**Calculated mean nearest-neighbour distance, density and formation energy for crystals that contain arsenic**

MACE was used with MACE-MPA-0 to calculate mean nearest-neighbour distance, density and formation energy. The calculations cover 11 crystals that contain arsenic. The table below gives the results. The mean atomic mass is not a calculated result. It follows directly from the chemical formula.

```
crystal,structure,mean nearest-neighbour distance (Å),mean atomic mass (u),density (g/cm³),formation energy (eV/atom)
PtAs2,C2/c,2.452,114.97,9.29,-0.33
Ga2BiAs,R3m,2.571,105.84,6.17,-0.11
AlGa3SbAs3,Cm,2.504,72.83,4.84,-0.32
SrCo2As2,I4/mmm,2.520,71.07,6.42,-0.62
SrAl2InAs,P3m1,2.784,66.27,4.17,-0.29
VFeAs2,Pmn2_1,2.408,64.16,7.33,-0.32
Al4Ga2InAs6P,Cm,2.462,60.19,4.19,-0.41
Ga6As3P2N,P31m,2.251,59.92,4.86,-0.29
AlBSbAs,R3m,2.243,58.62,4.63,0.04
AlGa7As5N3,Cm,2.161,58.23,5.17,-0.24
B3SbAs2,Imm2,2.109,50.67,5.52,0.16
```

- Of all crystals in the table, SrAl2InAs has the largest mean nearest-neighbour distance, with 2.784 Å. B3SbAs2 has the smallest, with 2.109 Å.
- In this table, a larger mean nearest-neighbour distance tends to go with a higher mean atomic mass. The tendency has exceptions.
- SrAl2InAs and PtAs2 are an example of an exception. Although the mean nearest-neighbour distance of SrAl2InAs is larger, at 2.784 Å against 2.452 Å, its mean atomic mass is lower, at 66.27 u against 114.97 u.
- Compare PtAs2 with Al4Ga2InAs6P. Their mean nearest-neighbour distance values, 2.452 Å and 2.462 Å, are nearly the same. Their mean atomic mass values, 114.97 u and 60.19 u, are clearly different.